We calculated the minimum direct gaps of 13 crystals that contain aluminium using rSCAN as implemented in VASP 6.6.1, and the results are collected in the following table. Structural relaxation preceded these calculations and was done with PBEsol. The mean atomic mass requires no calculation, as it is fixed by the chemical formula.

| crystal | minimum direct gap (eV) | mean atomic mass (u) |
|---|---|---|
| AlIn3As4 (Cm) | 0.6 | 83.9 |
| AlSb (wurtzite) | 1.4 | 74.4 |
| AlSb (Pa-3) | 0.3 | 74.4 |
| AlAgSe2 (I-42d) | 1.7 | 73.2 |
| Al4GaSbAs4 (R3m) | 1.1 | 59.9 |
| Al5InAs3P3 (P1) | 1.9 | 47.3 |
| Al3SbP2 (P3m1) | 1.1 | 44.1 |
| InAlN2 (P3m1) | 1.4 | 42.5 |
| AlCuCl4 (P-42c) | 3.2 | 38.7 |
| Al5As2P3 (Imm2) | 1.8 | 37.8 |
| GaAlN2 (R-3m) | 3.1 | 31.2 |
| YScAl2O6 (Fm-3m) | 2.1 | 28.4 |
| Al2GaN3 (P3m1) | 3.5 | 27.6 |

Among the crystals in the table, Al2GaN3 has the largest minimum direct gap (3.5 eV), whereas AlSb (Pa-3) has the smallest (0.3 eV). Across the table, the mean atomic mass generally runs opposite to the minimum direct gap: where the minimum direct gap is larger, the mean atomic mass is usually lower. This trend does not hold for every pair, however. Of AlAgSe2 and Al3SbP2, AlAgSe2 has the larger minimum direct gap (1.7 eV against 1.1 eV), yet its mean atomic mass (73.2 u) is higher than that of Al3SbP2 (44.1 u). A mean minimum direct gap of 1.0 eV is found for the 4 crystals that contain antimony, against 2.1 eV for the remaining crystals.